For 8 films with (110) faces we calculated the mean nearest-neighbour distance and minimum direct gap with PBEsol, using VASP, and collected the results in the table below.

| crystal | crystal structure | film | mean nearest-neighbour distance (Å) | minimum direct gap (eV) |
|---|---|---|---|---|
| BaCdTe2(110) | – | 10 Å, Cd at the surface | 3.0623 | 0.4 |
| Be3Te2O(110) | – | 12 Å, O at the surface | 2.0653 | 0.6 |
| InAgSe2(110) | I-42d | 10.7 Å | 2.5643 | 0.9 |
| Mg2Cd3O5(110) | – | 9 Å, Mg at the surface | 2.0437 | 0.9 |
| HgSe(110) | zinc blende | 4.3 Å | 2.5776 | 1.1 |
| AlAs(110) | zinc blende | 18.1 Å | 2.4481 | 1.4 |
| ZrSiSeO3(110) | – | 9 Å, Se at the surface | 1.8243 | 1.7 |
| CuSi2N3(110) | Cmc2_1 | 9.5 Å | 1.7352 | 2.2 |

Across the table, a larger minimum direct gap tends to go with a smaller mean nearest-neighbour distance. HgSe(110) and Be3Te2O(110) go against this tendency. HgSe(110) has the larger minimum direct gap of the two (1.1 eV against 0.6 eV), yet its mean nearest-neighbour distance (2.5776 Å) is larger than that of Be3Te2O(110) (2.0653 Å). The mean nearest-neighbour distance ranges from 1.7352 Å for CuSi2N3(110) to 3.0623 Å for BaCdTe2(110).